Listed below are 8 films that contain phosphorus together with their electron affinity and band gap. All values were obtained from revPBE calculations performed in GPAW. The crystal structures were relaxed beforehand with PBEsol.

```
crystal           crystal structure   film  electron affinity (eV)  band gap (eV)
Ga5As3P2(010)                    Cm  5.9 Å                     4.7          0.312
In2AsP(11-20)                  P3m1  8.4 Å                     3.6          1.482
Ga2InSbP2(11-20)               P3m1  8.1 Å                     3.7          0.915
MgCd2AsP(11-20)                P3m1  6.3 Å                     4.6          0.187
In3SbP2(11-20)                 P3m1  4.3 Å                     3.3          1.698
GaIn2AsP2(100)                 Imm2  8.2 Å                     3.8          1.243
Al2GaP3(11-20)                 P3m1  7.7 Å                     4.1          1.384
Ga2AsP(11-20)                  P3m1  3.9 Å                     3.5          1.966
```

In general, a larger electron affinity is accompanied by a smaller band gap, with some exceptions. Al2GaP3(11-20) and Ga2InSbP2(11-20) run against the tendency: with an electron affinity of 4.1 eV against 3.7 eV, Al2GaP3(11-20) has the larger electron affinity, whereas its band gap, 1.384 eV against 0.915 eV, is larger. Within the table, the band gap is largest for Ga2AsP(11-20), at 1.966 eV, and smallest for MgCd2AsP(11-20), at 0.187 eV.